# The mean nearest-neighbour distance and density of crystals of space group Pm

Here we have 14 crystals of space group Pm. For each one the table gives the mean nearest-neighbour distance and density. These are calculated values, from rVV10 runs in the unnamed plane-wave code.

```
crystal       mean nearest-neighbour distance (Å)  density (g/cm³)
In2Bi2Te5S                                  2.934             6.69
Hg6Sn2Te3Se5                                2.909             8.36
Mo3SnTe8                                    2.826             7.07
Sn4Se3S                                     2.774             5.49
Sn4Te3Se4S                                  2.693             5.49
Ge3PbSe4                                    2.637             5.62
VMo3Te5S3                                   2.576             6.37
Ge2SnPbSe2S2                                2.567             5.63
ZrTiSe6                                     2.551             5.37
Ge2SnPbS4                                   2.530             5.15
CrMoSe6                                     2.248             4.43
Nb2SO3                                      2.134             4.85
Al4B4PN7                                    1.600             2.53
AgCNO                                       1.500             4.34
```

Now compare mean nearest-neighbour distance and density. Crystals with a larger mean nearest-neighbour distance mostly have a higher density as well. This is a tendency, not a strict rule. Not every pair follows the trend. For Sn4Se3S the mean nearest-neighbour distance is 2.774 Å and the density is 5.49 g/cm³. For VMo3Te5S3 they are 2.576 Å and 6.37 g/cm³. So Sn4Se3S has the larger mean nearest-neighbour distance, but its density is lower. Start with the extremes. In2Bi2Te5S has the largest mean nearest-neighbour distance in the table, at 2.934 Å. AgCNO has the smallest, at 1.500 Å.